**Films that contain tantalum and their surface energy, ionisation energy, band gap and electron affinity**

The table we put together listed the surface energy, ionisation energy, band gap and electron affinity of 20 films that contain tantalum, all calculated with PBE in Quantum ESPRESSO.

| crystal | crystal structure | film | surface energy (J/m²) | ionisation energy (eV) | band gap (eV) | electron affinity (eV) |
|---|---|---|---|---|---|---|
| LuTaO4(001) | P2/c | 7.9 Å | 1.368 | 6.31 | 3.2 | 3.07 |
| TaVO5(100) | Pmn2_1 | 7.5 Å | 0.379 | 6.84 | 2.0 | 4.83 |
| TaTlS3(010) | Pnma | 7.1 Å | 0.097 | 5.97 | 2.1 | 3.89 |
| LiTaO3(0001) | R-3 | 14.5 Å | 0.208 | 6.73 | 4.5 | 2.19 |
| Ta2O5(110) | Cmmm | 7.4 Å | 0.532 | 6.69 | 2.8 | 3.88 |
| Li2TaSbO6(11-20) | R-3 | 7.8 Å | 1.300 | 7.16 | 2.1 | 5.04 |
| Na2TaNbO6(11-20) | R-3 | 8.3 Å | 1.012 | 6.41 | 2.5 | 3.90 |
| TaInS2O2(100) | Cmmm | 6.8 Å | 0.577 | 7.25 | 0.8 | 6.44 |
| LaTaSi2O8(100) | I-4m2 | 10.4 Å | 0.381 | 6.92 | 2.9 | 3.97 |
| TaNbO5(100) | Pmn2_1 | 7.7 Å | 0.588 | 6.52 | 2.5 | 4.01 |
| Li2TaNbO6(010) | Amm2 | 13.3 Å | 0.154 | 7.62 | 3.3 | 4.28 |
| YTaO4(010) | C2/c | 16.6 Å | 1.256 | 7.09 | 3.6 | 3.51 |
| TaIrSi2(100) | Pmn2_1 | 4.1 Å | 1.327 | 4.76 | 0.2 | 4.58 |
| TaGaO4(010) | Pmc2_1 | 15.0 Å | 0.311 | 7.58 | 2.9 | 4.67 |
| LaTaO4(010) | Cmc2_1 | 7.5 Å | 0.640 | 6.33 | 3.3 | 3.04 |
| TaSi2BiO8(100) | I-4m2 | 3.4 Å | 0.662 | 6.56 | 1.8 | 4.81 |
| ScTaO4(001) | P2/c | 5.2 Å | 1.128 | 6.82 | 3.0 | 3.83 |
| Ba2ScTaS6(11-20) | R-3 | 14.1 Å | 0.398 | 5.91 | 1.0 | 4.91 |
| NaTaO3(001) | Pnma | 11.1 Å | 0.953 | 6.27 | 3.0 | 3.23 |
| MgTa2O6(100) | P4_2/mnm | 4.8 Å | 0.961 | 8.07 | 3.4 | 4.69 |

Crystals whose electron affinity was larger usually had a band gap that was smaller, with some exceptions. One exception was MgTa2O6(100) against Ta2O5(110). MgTa2O6(100) had the larger electron affinity (4.69 eV against 3.88 eV), yet its band gap was larger, 3.4 eV against 2.8 eV. Averaged over the 3 crystals that contain sulfur, the electron affinity came to 5.08 eV, and over the rest to 3.97 eV.